Here we have calculated the density and minimum direct gap for 16 crystals that contain bismuth, using rSCAN as the method and VASP as the program, and collected the results in a table. One column needs no calculation at all: the mean atomic mass comes straight from the formula of each crystal.

```
crystal	structure	mean atomic mass (u)	density (g/cm³)	minimum direct gap (eV)
TaPb2BiO6	Amm2	90.03	8.96	2.19
TaBiO4	Cmcm	75.65	8.94	3.20
SnPbBi2O6	R-3	83.99	8.56	2.09
Ta3BiN4O4	Cm	72.65	8.50	1.63
GaInBi2O6	P-6m2	69.85	8.10	2.30
BiSbO4	Cmcm	65.79	8.06	2.96
B2BiAs	P-4m2	76.38	7.47	0.86
AlBiO3	R3m	56.79	7.38	1.31
Rb2NbBiO6	Fm-3m	56.88	6.66	0.48
NaLi2LaBi2	P-3m1	98.96	6.28	1.13
Ag6BiPS6	R3	77.11	5.84	1.91
RbBiTe2	R-3m	137.41	5.81	1.54
BaLiBi	P-6m2	117.75	5.74	0.71
BaCaMg4Bi4	P2/m	111.05	5.70	0.84
RbBiS2	R-3m	89.64	5.17	2.06
Al4Bi2SbAs	P-42m	90.32	5.15	0.66
```

There is a clear trend between the density and the minimum direct gap. On the whole, the crystals with a higher density also show a larger minimum direct gap. Not every pair follows the trend, however. B2BiAs has a higher density than RbBiS2, with 7.47 g/cm³ compared with 5.17 g/cm³, but its minimum direct gap of 0.86 eV is smaller than the 2.06 eV of RbBiS2.